We look at 12 crystals of two elements. The table gives their volume per atom and density. The values were calculated in the unnamed code with PBEsol.

| crystal | volume per atom (Å³) | density (g/cm³) |
|---|---|---|
| HgSe (P3_221) | 25.3 | 9.2 |
| HgS (P3_221) | 23.3 | 8.3 |
| InMo (P4/nmm) | 18.6 | 9.4 |
| Ag3Sn (Pmmn) | 18.2 | 10.1 |
| Cr3Se4 (P-1) | 17.8 | 6.3 |
| TiMo (P4/nmm) | 15.7 | 7.6 |
| TiW3 (Fm-3m) | 15.5 | 16.0 |
| ZnAu (Pmma) | 15.3 | 14.2 |
| AuRh (P4/nmm) | 15.3 | 16.3 |
| Hf2N (Pnnm) | 15.0 | 13.7 |
| RhP2 (P2_1/c) | 14.5 | 6.3 |
| MoN (P6_3/mmc) | 9.8 | 9.3 |

Sort the crystals by density. The volume per atom then rises and falls without a clear trend. Density in g/cm³ is 1.6605 times the mean atomic mass in u, divided by the volume per atom in Å³. InMo and MoN have nearly the same density, 9.4 g/cm³ and 9.3 g/cm³. Their volume per atom differs clearly: 18.6 Å³ against 9.8 Å³. The volume per atom ranges from 9.8 Å³ for MoN to 25.3 Å³ for HgSe.